For 13 films with (101) faces I calculated the surface energy and mean nearest-neighbour distance with PET-OMat-S, using UPET 0.3.1, and collected the results below.

| crystal | crystal structure | film | surface energy (J/m²) | mean nearest-neighbour distance (Å) |
|---|---|---|---|---|
| SrCo2P2(101) | I4/mmm | 7.1 Å | 1.06 | 2.3401 |
| PtSi4(101) | P4/nbm | 3.6 Å | 0.80 | 2.4084 |
| LaCo2As2(101) | I4/mmm | 11.2 Å | 0.92 | 2.4341 |
| LaMn2Si2(101) | I4/mmm | 3.8 Å | 1.70 | 2.4943 |
| Zr2Ni(101) | I4/mcm | 4.0 Å | 1.64 | 2.4948 |
| SrFe2As2(101) | I4/mmm | 7.5 Å | 0.88 | 2.5055 |
| Ta2Co(101) | I4/mcm | 5.8 Å | 2.64 | 2.5129 |
| FeSn2(101) | I4/mcm | 4.1 Å | 0.69 | 2.5738 |
| Zr2Ir(101) | I4/mcm | 8.5 Å | 1.69 | 2.6841 |
| La2InCu2(101) | P4/mbm | 3.5 Å | 0.97 | 2.7403 |
| Hf2Ga(101) | I4/mcm | 10.4 Å | 1.78 | 2.7739 |
| MgIn(101) | P4/mmm | 13.1 Å | 0.45 | 3.1478 |
| In(101) | I4/mmm | 16.6 Å | 0.25 | 3.3340 |

Surface energy and mean nearest-neighbour distance don't follow each other in any obvious way here.